Computed density, density of states near the Fermi level and formation energy across a set of crystals that contain nickel

Listed here are 15 crystals that contain nickel together with their density, density of states near the Fermi level and formation energy, which were obtained from PBEsol calculations in GPAW.

| crystal | structure | density (g/cm³) | DOS within 0.2 eV of the Fermi level (states/eV per atom) | formation energy (eV/atom) |
|---|---|---|---|---|
| In3NiAu2 | P3m1 | 10.9 | 0.37 | 0.03 |
| NiPtSiGe | P4mm | 10.8 | 0.27 | -0.42 |
| Co2NiPd | Cmmm | 10.1 | 1.13 | 0.09 |
| NiWSi2 | P4/mmm | 9.8 | 0.46 | -0.20 |
| CoNi3 | I4/mmm | 9.3 | 1.27 | 0.00 |
| Ga4CdNiBi4 | C222 | 8.9 | 0.51 | 0.09 |
| MnFe2Ni3 | Pmmm | 8.8 | 1.07 | -0.01 |
| HfNiSiGe | P2_1/m | 8.7 | 0.47 | -0.46 |
| Fe6NiGe | P4/mmm | 8.5 | 0.84 | -0.04 |
| Ni3Ge2 | P-6m2 | 8.4 | 0.47 | -0.32 |
| NiTeSe | P3m1 | 7.6 | 0.48 | -0.30 |
| NiPd2Mo2Si4 | P3m1 | 6.9 | 0.50 | -0.08 |
| Ni3Si2 | P-6m2 | 6.6 | 0.43 | -0.51 |
| CoNiIrSi6 | P3m1 | 6.5 | 0.24 | -0.52 |
| BaNiTeS | Pmm2 | 6.0 | 0.59 | -1.02 |

- Moving to entries with a higher formation energy, one usually finds that the density is higher as well.
- One deviation concerns MnFe2Ni3 and NiPtSiGe, where the formation energy is higher for MnFe2Ni3 (-0.01 eV/atom, compared with -0.42 eV/atom for NiPtSiGe) but the density of MnFe2Ni3 (8.8 g/cm³) is lower than that of NiPtSiGe (10.8 g/cm³).
- Likewise, NiPd2Mo2Si4 shows the higher formation energy when compared with HfNiSiGe (-0.08 eV/atom and -0.46 eV/atom, respectively), but its density is lower (6.9 g/cm³ against 8.7 g/cm³).